**Table of Debye temperature, band gap, volume per atom and elastic constant C12 for crystals that contain oxygen**

Each row holds one of 8 crystals that contain oxygen. The columns give Debye temperature, band gap, volume per atom and elastic constant C12. The values come from calculations with PBEsol in the unnamed plane-wave code.

```
crystal	structure	elastic Debye temperature (K)	band gap (eV)	volume per atom (Å³)	C12 (GPa)
Gd4BiSbO4	P4/mmm	252	0.00	19.9	65.9
InCuO2	P6_3/mmc	338	0.35	13.6	77.6
K3W4O12	Im-3m	612	0.00	12.4	81.8
Ba3Zr2HfO9	P-3m1	514	3.29	14.5	94.8
Ca2LaRuO6	R-3	465	0.33	13.8	111.3
MgZn2O3	P6_3mc	439	1.31	11.8	116.0
KBaV2O6	Fm-3m	704	0.00	11.3	117.3
La4Y2O9	R3	336	3.93	15.1	138.4
```

Crystals with a larger volume per atom mostly have a lower Debye temperature. The rule has exceptions. One exception is Ba3Zr2HfO9. Its volume per atom of 14.5 Å³ exceeds the 13.6 Å³ of InCuO2. Its Debye temperature, 514 K, is nevertheless higher than the 338 K of InCuO2. Of the crystals in the table, KBaV2O6 has the highest Debye temperature, at 704 K. The lowest Debye temperature belongs to Gd4BiSbO4, at 252 K.